For each of 13 crystals of space group Fmm2, the volume per atom and density were calculated with PBE using Quantum ESPRESSO 7.5 and are given in the table below.

| crystal | volume per atom (Å³) | density (g/cm³) |
|---|---|---|
| Fe3CoB2 | 8.91 | 7.7 |
| FePt3B2 | 11.81 | 15.5 |
| W3SiGe5 | 15.11 | 11.5 |
| ZnRh2Ge3 | 15.99 | 8.5 |
| Sc2Co2SiSn | 16.30 | 6.0 |
| Ta10Si3Ge3 | 16.41 | 13.4 |
| Ba2Ir2N3F3 | 19.96 | 6.3 |
| Cu2GeP2Cl2 | 21.19 | 3.7 |
| Li3PSe2S2 | 21.61 | 2.6 |
| Al3GaAs2P2 | 22.19 | 3.4 |
| Na3PSe2S2 | 23.78 | 2.8 |
| K2Sr8Si3S5 | 30.43 | 3.1 |
| K3PSe2S2 | 30.44 | 2.5 |

As a rule, the volume per atom is smaller for the crystals whose density is higher. One exception is Ta10Si3Ge3 against Fe3CoB2: Ta10Si3Ge3 has the higher density (13.4 g/cm³ against 7.7 g/cm³), yet its volume per atom is larger (16.41 Å³ against 8.91 Å³).

The higher density of Ta10Si3Ge3 compared with Fe3CoB2, despite a larger volume per atom, follows from heavier atoms: 131.98 u against 41.35 u on average. Density is the ratio of mean atomic mass to volume per atom. K2Sr8Si3S5 also runs against the tendency. Its density is higher than that of Li3PSe2S2 (3.1 g/cm³ against 2.6 g/cm³), yet its volume per atom is larger than that of Li3PSe2S2 (30.43 Å³ against 21.61 Å³). K2Sr8Si3S5 is denser than Li3PSe2S2 because its atoms are heavier on average (56.87 u against 34.23 u). Density is mean atomic mass over volume per atom, and the mass ratio exceeds the volume ratio. Series with one element exchanged down a group: Li3PSe2S2 2.6 g/cm³, Na3PSe2S2 2.8 g/cm³, K3PSe2S2 2.5 g/cm³. The density follows no single direction.

PBE usually gives volumes slightly larger than measured, and so densities slightly too low.